# Maximum gap near the Fermi level and change in volume per atom across a set of point defects in crystals that contain boron

Below are the maximum gap near the Fermi level and change in volume per atom of 20 point defects in crystals that contain boron. All values were calculated with r2SCAN using the unnamed plane-wave code.

```
crystal    crystal structure                      defect  max. gap near the Fermi level (eV)  change in volume (%)
AlBN2                 Pmc2_1  Cd-doped, cell of 32 atoms                                3.99                  2.75
B                       R-3m                    2.08% Be                                0.87                  0.90
BN                  wurtzite  Cu-doped, cell of 48 atoms                                4.73                  3.13
InB3Sb2P2                R3m  Mg-doped, cell of 32 atoms                                0.27                 -1.22
AlGaBAs3                P3m1  Si-doped, cell of 54 atoms                                0.64                 -0.22
AgBC4N4                P-43m  Al-doped, cell of 40 atoms                                4.31                  5.47
CrBO3                   R-3c  Sn-doped, cell of 40 atoms                                2.22                  3.42
BaGeB2O6                 R-3                    12.5% Al                                4.68                  2.17
BSbO4               I4_1/amd                      25% Mo                                1.38                 -0.35
Al2GaB2N5                R3m  Cd-doped, cell of 40 atoms                                2.69                  1.86
AlCu2BS4                 I-4  Sn-doped, cell of 32 atoms                                0.85                  2.97
InB2N3                Cmc2_1  Be-doped, cell of 48 atoms                                1.49                  0.92
InBO3                   R-3c   F-doped, cell of 40 atoms                                3.12                  2.59
CuBS2                  I-42d  Se-doped, cell of 32 atoms                                1.91                  1.18
SrSnB2O6                 R-3  In-doped, cell of 40 atoms                                4.38                  1.16
GaBO3                   R-3c  Sn-doped, cell of 40 atoms                                3.25                  4.21
SiB3                    Imma  Sn-doped, cell of 32 atoms                                1.25                  2.55
GaB5As6                   Cm  Si-doped, cell of 36 atoms                                0.51                 -0.68
InAg2BSe4                I-4  Tl-doped, cell of 32 atoms                                0.70                  0.65
Al3B2AsP4                R3m   O-doped, cell of 40 atoms                                0.64                  0.69
```

Where the maximum gap near the Fermi level is larger, the change in volume per atom is usually larger too. Compare In-doped SrSnB2O6 with Sn-doped AlCu2BS4. The maximum gap near the Fermi level is larger for In-doped SrSnB2O6 (4.38 eV against 0.85 eV), but the change in volume per atom of In-doped SrSnB2O6 is smaller (1.16 % against 2.97 %). Likewise, BaGeB2O6 with 12.5% Al has a larger maximum gap near the Fermi level than Sn-doped CrBO3 (4.68 eV and 2.22 eV), while its change in volume per atom is smaller, with 2.17 % for BaGeB2O6 with 12.5% Al and 3.42 % for Sn-doped CrBO3.